## Results for crystals of space group Pm-3m: densities

We calculate the densities of 17 crystals of space group Pm-3m with PBE, using the unnamed plane-wave code, and collect the values in the table below. The formula fixes the mean atomic mass, so this column does not depend on the calculations.

| crystal | density (g/cm³) | mean atomic mass (u) |
|---|---|---|
| Re | 18.0 | 186.2 |
| ZnIr3C4 | 13.6 | 86.3 |
| Ga3Ir2 | 9.6 | 118.7 |
| Ti3WN4 | 8.2 | 47.9 |
| Gd | 7.5 | 157.2 |
| Hg2Ge3 | 7.1 | 123.8 |
| TaAl3N4 | 7.0 | 39.7 |
| TiIn4 | 5.2 | 101.4 |
| TiGe4 | 4.7 | 67.7 |
| Sc6WS | 4.6 | 60.7 |
| Cs4N3 | 3.9 | 82.0 |
| Li3SeF | 3.1 | 23.8 |
| Na4Hg | 2.4 | 58.5 |
| Na3OF | 2.0 | 20.8 |
| Si6P | 1.6 | 28.5 |
| Na3VS | 1.4 | 30.4 |
| K | 0.8 | 39.1 |

The table shows a general tendency for the density to increase along with the mean atomic mass, although not in every case. An exception is TiIn4: its mean atomic mass of 101.4 u is higher than that of Ti3WN4 (47.9 u), while its density of 5.2 g/cm³ is lower than that of Ti3WN4 (8.2 g/cm³). Although the atoms of TiIn4 are heavier than those of Ti3WN4, TiIn4 has the lower density. The volume per atom explains this: 32.2 Å³ for TiIn4 against 9.7 Å³ for Ti3WN4. The mean density is 1.9 g/cm³ among the 3 crystals that contain sodium and 6.8 g/cm³ among the others. The density ranges from 0.8 g/cm³ for K to 18.0 g/cm³ for Re.